### Crystals of three elements and their density and mean nearest-neighbour distance

Below you'll find 9 crystals of three elements with their density and mean nearest-neighbour distance. These are calculated values. The method was PET-MAD-S 1.6+D3(BJ), run in UPET 0.3.1.

<table>
<tr><th>crystal</th><th>structure</th><th>density (g/cm³)</th><th>mean nearest-neighbour distance (Å)</th></tr>
<tr><td>TiSiO4</td><td>Cmmm</td><td>4.304</td><td>1.8120</td></tr>
<tr><td>Al3Ga2As5</td><td>I-4m2</td><td>4.384</td><td>2.4437</td></tr>
<tr><td>KNbO3</td><td>R3m</td><td>4.623</td><td>2.0591</td></tr>
<tr><td>CaNb2O6</td><td>Pbcn</td><td>4.806</td><td>1.9089</td></tr>
<tr><td>ZrHfS4</td><td>P-4m2</td><td>5.354</td><td>2.5057</td></tr>
<tr><td>GaIn3Se4</td><td>P3m1</td><td>5.381</td><td>2.6006</td></tr>
<tr><td>MgPb3I8</td><td>P2/m</td><td>5.681</td><td>3.1047</td></tr>
<tr><td>Bi2Sb4Te9</td><td>P-3m1</td><td>6.769</td><td>3.0491</td></tr>
<tr><td>ZrPtSe4</td><td>P2/m</td><td>7.156</td><td>2.5789</td></tr>
</table>

ZrPtSe4 has the highest density in the table, at 7.156 g/cm³. TiSiO4 has the lowest, at 4.304 g/cm³. Crystals with a larger mean nearest-neighbour distance mostly have a higher density as well. It is a tendency, not a strict rule. Against this, Al3Ga2As5 has a larger mean nearest-neighbour distance than CaNb2O6 (2.4437 Å against 1.9089 Å). Its density, 4.384 g/cm³, is lower than that of CaNb2O6, 4.806 g/cm³. GaIn3Se4 has a mean nearest-neighbour distance of 2.6006 Å and ZrPtSe4 one of 2.5789 Å, nearly the same. The density is 5.381 g/cm³ for GaIn3Se4 but 7.156 g/cm³ for ZrPtSe4. 3 crystals in the table contain oxygen. Their mean density is 4.578 g/cm³, against 5.787 g/cm³ for the others.